### Crystals that contain oxygen and their formation energy, elastic constant C13, elastic constant C44 and minimum direct gap

For 10 crystals that contain oxygen, the table gives the formation energy, elastic constant C13, elastic constant C44 and minimum direct gap. The calculations used PBE as implemented in VASP.

```json
[
  {"crystal": "Zr2TiSiO8 (I-4m2)", "formation energy (eV/atom)": -3.16, "C13 (GPa)": 134.8, "C44 (GPa)": 53, "minimum direct gap (eV)": 3.505},
  {"crystal": "LaYAlGaO6 (R3)", "formation energy (eV/atom)": -2.98, "C13 (GPa)": 74.4, "C44 (GPa)": 73, "minimum direct gap (eV)": 4.559},
  {"crystal": "ScInO3 (R32)", "formation energy (eV/atom)": -2.52, "C13 (GPa)": 108.2, "C44 (GPa)": 66, "minimum direct gap (eV)": 2.975},
  {"crystal": "Ca3ZnO4 (P-6m2)", "formation energy (eV/atom)": -2.46, "C13 (GPa)": 56.9, "C44 (GPa)": 59, "minimum direct gap (eV)": 2.227},
  {"crystal": "PbTiO3 (P4mm)", "formation energy (eV/atom)": -2.34, "C13 (GPa)": 47.3, "C44 (GPa)": 34, "minimum direct gap (eV)": 2.884},
  {"crystal": "ScGaIn2O6 (P-6m2)", "formation energy (eV/atom)": -2.10, "C13 (GPa)": 101.1, "C44 (GPa)": 72, "minimum direct gap (eV)": 1.807},
  {"crystal": "LiCdPO4 (I-4)", "formation energy (eV/atom)": -2.06, "C13 (GPa)": 49.2, "C44 (GPa)": 27, "minimum direct gap (eV)": 3.738},
  {"crystal": "TaSn2BiO6 (R-3)", "formation energy (eV/atom)": -1.71, "C13 (GPa)": 42.1, "C44 (GPa)": 55, "minimum direct gap (eV)": 1.968},
  {"crystal": "NaCu3SO (R3m)", "formation energy (eV/atom)": -0.52, "C13 (GPa)": 32.1, "C44 (GPa)": 5, "minimum direct gap (eV)": 1.928},
  {"crystal": "RbAg3O2 (P-3m1)", "formation energy (eV/atom)": -0.42, "C13 (GPa)": 5.0, "C44 (GPa)": 1, "minimum direct gap (eV)": 1.398}
]
```

Crystals with a higher elastic constant C44 mostly have a higher elastic constant C13 as well. LaYAlGaO6 and Zr2TiSiO8 go against this tendency. The elastic constant C44 of LaYAlGaO6 is higher (73 GPa against 53 GPa), yet its elastic constant C13 is lower (74.4 GPa against 134.8 GPa). Of all entries, LaYAlGaO6 has the highest elastic constant C44 (73 GPa). RbAg3O2 has the lowest (1 GPa).